Results for crystals of space group R-3: minimum direct gaps

This table holds calculated minimum direct gaps for 11 crystals of space group R-3. The calculations used PBE and were run in VASP. The crystal structures used here had been relaxed beforehand with PBEsol. The mean atomic mass is fixed by the formula of each crystal, so it is not an output of the calculations.

```
crystal   mean atomic mass (u)  minimum direct gap (eV)
Al2O3                    20.39                      5.8
AlCuC2O6                 21.05                      1.4
Li8HfO6                  22.00                      5.8
MgTiO3                   24.03                      3.7
GaCuC2O6                 25.33                      0.7
InCuC2O6                 29.84                      0.3
NaNbO3                   32.78                      4.2
BaZrB2O6                 34.62                      4.4
KSbO3                    41.77                      3.1
CdSnF6                   43.14                      4.1
GaInO3                   46.51                      2.0
```

Along AlCuC2O6 1.4 eV, GaCuC2O6 0.7 eV, InCuC2O6 0.3 eV, where one element moves down its group, the minimum direct gap falls step by step. Across the table, the mean atomic mass and the minimum direct gap vary without a clear pattern between them. For the crystals that contain copper, 3 in all, the mean minimum direct gap comes to 0.8 eV, against 4.1 eV for the remaining ones.